## Computed mean nearest-neighbour distance, formation energy and density of crystals of three elements

The table below lists the mean nearest-neighbour distance, formation energy and density of 11 crystals of three elements, all calculated with PBE in VASP.

| crystal | mean nearest-neighbour distance (Å) | formation energy (eV/atom) | density (g/cm³) |
|---|---|---|---|
| BaBrF (P4/nmm) | 2.939 | -3.18 | 5.019 |
| Au7SiGe (P3m1) | 2.706 | 0.09 | 15.169 |
| InCu2Sb (Pmma) | 2.638 | 0.01 | 7.761 |
| Ti3AlSi (Pm-3m) | 2.489 | 0.12 | 3.397 |
| Nb3AlCo8 (C2/m) | 2.481 | -0.25 | 8.745 |
| NiIr2Si6 (I4/mmm) | 2.419 | -0.47 | 7.592 |
| GaBSb2 (P3m1) | 2.408 | 0.30 | 5.647 |
| BaZrO3 (Imma) | 2.282 | -3.29 | 6.042 |
| ScInO3 (Cm) | 2.080 | -2.48 | 5.298 |
| VWO5 (I4mm) | 1.831 | -2.12 | 4.416 |
| Hf3Si3N8 (Pm) | 1.828 | -1.17 | 6.382 |

- The density ranges from 3.397 g/cm³ for Ti3AlSi up to 15.169 g/cm³ for Au7SiGe.
- The density does not follow the mean nearest-neighbour distance in any recognisable pattern across this set.
- Although the mean nearest-neighbour distance of Ti3AlSi (2.489 Å) is almost equal to that of Nb3AlCo8 (2.481 Å), the two crystals differ markedly in density: 3.397 g/cm³ against 8.745 g/cm³.